### Crystals of space group P3m1 and their calculated band gap, effective hole mass and effective electron mass

This table reports calculated band gap, effective hole mass and effective electron mass for 7 crystals of space group P3m1. The calculations were made with r2SCAN in VASP 6.6.1. The mean atomic mass in the table is not a result of the calculations but follows from the chemical formula.

| crystal | band gap (eV) | hole mass (mₑ) | mean atomic mass (u) | electron mass (mₑ) |
|---|---|---|---|---|
| Zn3Cd3Te5Se | 0.75 | 0.29 | 104.2 | 0.128 |
| Cd5HgS6 | 1.05 | 0.37 | 79.6 | 0.130 |
| Al5In3As8 | 1.10 | 0.25 | 67.4 | 0.096 |
| YSc3In4N8 | 1.33 | 1.98 | 49.7 | 0.219 |
| TiZnN2 | 1.35 | 0.43 | 35.3 | 1.688 |
| Sc4AlBN6 | 2.18 | 4.61 | 25.1 | 0.350 |
| MgZn2SeS2 | 2.27 | 0.41 | 49.7 | 0.192 |

Among these crystals, the band gap reaches its maximum of 2.27 eV for MgZn2SeS2 and its minimum of 0.75 eV for Zn3Cd3Te5Se. Crystals with a higher mean atomic mass mostly have a smaller band gap. The tendency does not hold for MgZn2SeS2 and TiZnN2. The mean atomic mass is 49.7 u for MgZn2SeS2 and 35.3 u for TiZnN2, so it is higher for MgZn2SeS2, whereas the band gap of MgZn2SeS2 (2.27 eV) is larger than that of TiZnN2 (1.35 eV).